Calculated mean nearest-neighbour distance, elastic constant C11 and shear modulus of crystals that contain barium

Calculated with SevenNet-l3i5 in SevenNet, the mean nearest-neighbour distance, elastic constant C11 and shear modulus of 15 crystals that contain barium are collected in the table below. The column of mean atomic mass needs no calculation, since it follows from the formula.

| crystal | structure | mean nearest-neighbour distance (Å) | mean atomic mass (u) | C11 (GPa) | shear modulus (GPa) |
|---|---|---|---|---|---|
| BaNbO3 | cubic perovskite | 2.25 | 55.65 | 306 | 77 |
| Ba2HfMnO6 | P4/mmm | 2.19 | 60.41 | 290 | 95 |
| Ba2HfGeO6 | P4/mmm | 2.17 | 62.18 | 282 | 100 |
| Ba2ZrTiO6 | P4/mmm | 2.21 | 50.97 | 281 | 92 |
| Ba3HfSn2O9 | P4/mmm | 2.27 | 64.79 | 276 | 93 |
| Ba2TiWO6 | P4/mmm | 2.19 | 60.24 | 249 | 71 |
| Ba2TiTaO6 | Fm-3m | 2.21 | 59.95 | 243 | 79 |
| Ba2CeNbO6 | P4/mmm | 2.27 | 60.37 | 235 | 59 |
| BaGeO3 | cubic perovskite | 2.16 | 51.59 | 231 | 100 |
| BaRu2SnO6 | P4/mmm | 2.16 | 55.42 | 230 | 48 |
| Ba2ScBiO6 | P4/mmm | 2.28 | 62.46 | 226 | 71 |
| Ba2GePbO6 | P4/mmm | 2.18 | 65.05 | 209 | 73 |
| Ba2SrO3 | P-3m1 | 2.72 | 68.38 | 122 | 39 |
| BaSrIN | R3m | 2.93 | 91.46 | 59 | 17 |
| BaMg2Bi2 | P-3m1 | 3.11 | 120.78 | 45 | 10 |

The elastic constant C11 ranges from 45 GPa for BaMg2Bi2 to 306 GPa for BaNbO3. In general, a higher elastic constant C11 goes with a higher shear modulus in this table. Compare BaNbO3 and BaGeO3. Although the elastic constant C11 of BaNbO3 is higher (306 GPa against 231 GPa), its shear modulus (77 GPa) is lower than the 100 GPa of BaGeO3. A further case runs counter to this pattern. Of the two, Ba2CeNbO6 has the higher elastic constant C11 (235 GPa, against 209 GPa for Ba2GePbO6), and still its shear modulus is lower, with 59 GPa compared with 73 GPa. Whether every one of these crystals can actually be made is not something these calculations can show. Some of them exist only on paper.